All the values in the table below come from calculations, not measurements: LDA in SIESTA was used to work out the work function, net spin moment per atom and density of states near the Fermi level of 10 films that contain nickel. Before these calculations, the crystal structures were relaxed with a different method, PBE.

```
crystal         crystal structure    film  work function (eV)  net moment per atom (μB)  DOS within 0.2 eV of the Fermi level (states/eV per atom)
Ni2Au(100)                   C2/m  13.1 Å                 5.3                       0.4                                                        1.6
MnNi2Sn(110)              Heusler   4.3 Å                 4.5                       1.1                                                        0.8
Ni3Pt(111)             Cu3Au type   6.3 Å                 5.3                       0.6                                                        2.0
Ni2AgAu(010)                 C2/m   8.3 Å                 4.7                       0.2                                                        1.3
FeCoNi2B2(110)               Fmm2   3.6 Å                 4.6                       0.7                                                        0.9
MnAlNi(11-20)            P6_3/mmc   4.1 Å                 4.7                       1.2                                                        1.2
Fe3Ni2(0001)                 R-3m   8.2 Å                 3.6                       2.0                                                        1.4
Fe2CoNi(100)                 Imm2   7.4 Å                 4.2                       1.9                                                        1.0
Ni2Pd(101)                 I4/mmm   7.7 Å                 4.8                       0.6                                                        1.9
MnNiAs(110)          half-Heusler   8.0 Å                 4.4                       1.3                                                        0.4
```

Broadly speaking, where the work function is larger, the net spin moment per atom is smaller. Compared with Ni2AgAu(010), Ni3Pt(111) has the larger work function (5.3 eV against 4.7 eV), yet its net spin moment per atom of 0.6 μB is larger than the 0.2 μB of Ni2AgAu(010). The largest net spin moment per atom in this table is that of Fe3Ni2(0001), 2.0 μB, while the smallest is that of Ni2AgAu(010), 0.2 μB. Splitting the table in two is useful here: the 3 crystals that contain iron average 1.5 μB in net spin moment per atom, and the others average 0.8 μB.